## Table of mean nearest-neighbour distance, minimum direct gap, ionisation energy and electron affinity for films that contain titanium

The table below gives the mean nearest-neighbour distance, minimum direct gap, ionisation energy and electron affinity of 16 films that contain titanium, all calculated with r2SCAN in the unnamed code.

```
crystal         crystal structure    film  mean nearest-neighbour distance (Å)  minimum direct gap (eV)  ionisation energy (eV)  electron affinity (eV)
Sr2ZrTiO6(100)               I4/m   5.7 Å                                 2.01                     4.05                   5.650                     1.6
KLaTiO4(100)               P4/nmm   5.7 Å                                 2.09                     2.98                   4.422                     1.7
Sr2TiO4(100)               I4/mmm   5.8 Å                                 2.09                     2.54                   3.972                     1.7
SrTiO3(100)                I4/mcm   5.6 Å                                 1.96                     3.54                   5.669                     2.1
Sc2TiSiO7(010)                 Cm   8.7 Å                                 1.77                     4.37                   6.599                     2.2
K2TiF6(10-10)               P-3m1   4.9 Å                                 2.06                     5.43                   7.636                     2.2
LiLaTiO4(100)              P4/nmm   9.4 Å                                 2.02                     2.81                   5.156                     2.4
HfTiO4(001)                  P2/c   5.1 Å                                 1.91                     3.33                   6.329                     3.0
Ti3Pb2O8(110)                C2/m  16.0 Å                                 1.96                     2.50                   5.445                     3.1
Li2TiF6(001)             P4_2/mnm  13.6 Å                                 1.89                     5.17                   8.798                     3.7
TiZnO3(10-11)                 R-3  12.5 Å                                 1.87                     3.28                   6.950                     3.7
BaTiS4(001)                  C2/c  11.1 Å                                 2.32                     1.68                   5.449                     3.9
TiO2(11-20)                P6_222   9.5 Å                                 1.82                     3.40                   7.560                     4.2
TiPdSi2(010)               Pmc2_1   4.8 Å                                 2.43                     0.32                   4.745                     4.5
ZrTi3O8(100)                 Cmmm   9.7 Å                                 1.90                     1.91                   7.644                     5.7
TiGeO4(010)                  Cmmm  16.1 Å                                 1.88                     1.51                   7.949                     6.4
```

At one end of the range stands TiPdSi2(010), with a mean nearest-neighbour distance of 2.43 Å. At the other stands Sc2TiSiO7(010), with 1.77 Å. Crystals with a larger mean nearest-neighbour distance tend to have a lower ionisation energy, although the relation is not strict.

One exception is K2TiF6(10-10): its mean nearest-neighbour distance of 2.06 Å is larger than the 1.91 Å of HfTiO4(001), but its ionisation energy, 7.636 eV, is higher than that of HfTiO4(001), 6.329 eV. Close agreement in mean nearest-neighbour distance between HfTiO4(001) and Li2TiF6(001) (1.91 Å against 1.89 Å) is not matched in ionisation energy, where the values are 6.329 eV and 8.798 eV.